Here we give the density of states near the Fermi level and mean nearest-neighbour distance of 15 films with (010) faces. The values come from PBEsol calculations in GPAW.

```
crystal	crystal structure	film	DOS within 0.2 eV of the Fermi level (states/eV per atom)	mean nearest-neighbour distance (Å)
ZrTiMo2C4(010)	C2/m	4.6 Å	0.427	2.0729
WMo4C5(010)	–	14 Å, Mo at the surface	0.361	2.1411
MoP2(010)	Cmc2_1	11.1 Å	0.260	2.2679
NiPdGe2(010)	P2_1/m	5.3 Å	0.436	2.3424
CuIrGe2(010)	Pnnm	6.6 Å	0.576	2.4186
Pt2SiGe(010)	Pmc2_1	18.1 Å	0.398	2.4216
FeTe2(010)	Pnnm	9.2 Å	0.975	2.4954
Ta2AsP(010)	Imm2	8.5 Å	0.665	2.5145
NbMo5(010)	Cmmm	4.5 Å	1.047	2.5394
WSiGe(010)	Pmmn	4.0 Å	1.089	2.5659
Ta2GeTe(010)	Imm2	7.2 Å	0.554	2.6236
TiSi(010)	Cmmm	12.3 Å	0.697	2.6252
ScCu(010)	Cmcm	4.9 Å	1.141	2.6297
TaNbAl6(010)	C2/m	3.8 Å	1.006	2.6513
WMo2(010)	Cmmm	6.7 Å	0.864	2.6532
```

The mean nearest-neighbour distance ranges from 2.0729 Å for ZrTiMo2C4(010) to 2.6532 Å for WMo2(010). As a rule, the density of states near the Fermi level is higher where the mean nearest-neighbour distance is larger. The rule does not always hold. Compare Ta2GeTe(010) and FeTe2(010): mean nearest-neighbour distance 2.6236 Å and 2.4954 Å, density of states near the Fermi level 0.554 states/eV per atom and 0.975 states/eV per atom. Here the crystal with the larger mean nearest-neighbour distance has the lower density of states near the Fermi level, against the trend. TiSi(010) and ScCu(010) have nearly the same mean nearest-neighbour distance: 2.6252 Å and 2.6297 Å. Their density of states near the Fermi level differs clearly, 0.697 states/eV per atom against 1.141 states/eV per atom.